**Calculated volume per atom and density for crystals that contain ytterbium**

Listed are 7 crystals that contain ytterbium with their volume per atom and density, as calculated with r2SCAN in the unnamed plane-wave code. The mean atomic mass is derived from the formula rather than computed.

| crystal | structure | volume per atom (Å³) | density (g/cm³) | mean atomic mass (u) |
|---|---|---|---|---|
| YbB2 | P6/mmm | 11.536 | 9.34 | 65 |
| YbTl2ClO4 | P4/mmm | 16.183 | 8.74 | 85 |
| YbBiSb2O4 | P4/mmm | 18.387 | 7.78 | 86 |
| YbC | zinc blende | 19.604 | 7.84 | 93 |
| Yb2F | I4/mmm | 22.556 | 8.96 | 122 |
| YbRe | CsCl type | 18.796 | 15.87 | 180 |
| YbOs | CsCl type | 18.426 | 16.37 | 182 |

The volume per atom is largest for Yb2F, at 22.556 Å³, and smallest for YbB2, at 11.536 Å³. Where the volume per atom is larger, the mean atomic mass is mostly higher as well.

The trend does not hold for YbC and YbOs. With 19.604 Å³ against 18.426 Å³, the volume per atom of YbC is larger, while its mean atomic mass, 93 u against 182 u, is lower. With almost equal volume per atom, 18.387 Å³ for YbBiSb2O4 and 18.426 Å³ for YbOs, the two differ clearly in mean atomic mass: 86 u against 182 u.